Listed here are 12 crystals that contain indium together with their density and elastic constant C11. The calculations used PBE as implemented in VASP.

| crystal | structure | density (g/cm³) | C11 (GPa) |
|---|---|---|---|
| AlIn2P3 | I-4m2 | 3.97 | 122.8 |
| LiInTe2 | I-42d | 4.59 | 31.5 |
| GaIn3Br3 | Pm-3m | 4.94 | 57.1 |
| AlInSe3 | P6_3/mmc | 5.02 | 82.6 |
| Sc3InN4 | Pm-3m | 5.31 | 334.6 |
| Sc2InN3 | I4/mmm | 5.66 | 376.4 |
| InBN2 | P-4m2 | 6.26 | 373.7 |
| Li2InTl | F-43m | 6.40 | 25.9 |
| InBi | zinc blende | 6.68 | 41.8 |
| YIn3 | Cu3Au type | 7.14 | 85.2 |
| AlInHg | half-Heusler | 7.51 | 46.0 |
| InBiN2 | R-3m | 9.66 | 229.6 |

Density does not follow elastic constant C11 in any clear way here.